Calculated band gaps for crystals that contain gallium

Listed here are 10 crystals that contain gallium together with their band gaps. The values were computed with rSCAN in VASP. The crystal structures had been relaxed beforehand with a different method, r2SCAN. The column for mean atomic mass is obtained from the formula of each crystal and not from the calculations.

```
crystal	mean atomic mass (u)	band gap (eV)
Ga4GeO8 (C2/m)	36.9	2.930
AlGa3P4 (P3m1)	45.0	1.747
AlGaInSb3 (Pm)	96.1	0.525
Ga5InN6 (Cm)	45.6	1.649
AlGaIn6Te8 (Amm2)	112.9	0.396
AlGaIn4As6 (Cm)	83.8	0.419
Ga2BiAs (P-4m2)	105.8	0.000
Ga2BSbAs2 (I-4m2)	70.3	0.204
GaAg6Sb (Pmm2)	104.8	0.000
AlGa2As2P (Imm2)	57.9	1.726
```

For the 3 entries that contain antimony, the mean band gap comes to 0.243 eV. The rest of the table averages 1.267 eV. The data indicate that a smaller band gap is usually found alongside a higher mean atomic mass. AlGaInSb3 and Ga2BSbAs2 do not follow the tendency. The mean atomic mass is 96.1 u for AlGaInSb3 and 70.3 u for Ga2BSbAs2, so higher for AlGaInSb3, while the band gap of AlGaInSb3 (0.525 eV) is larger than that of Ga2BSbAs2 (0.204 eV).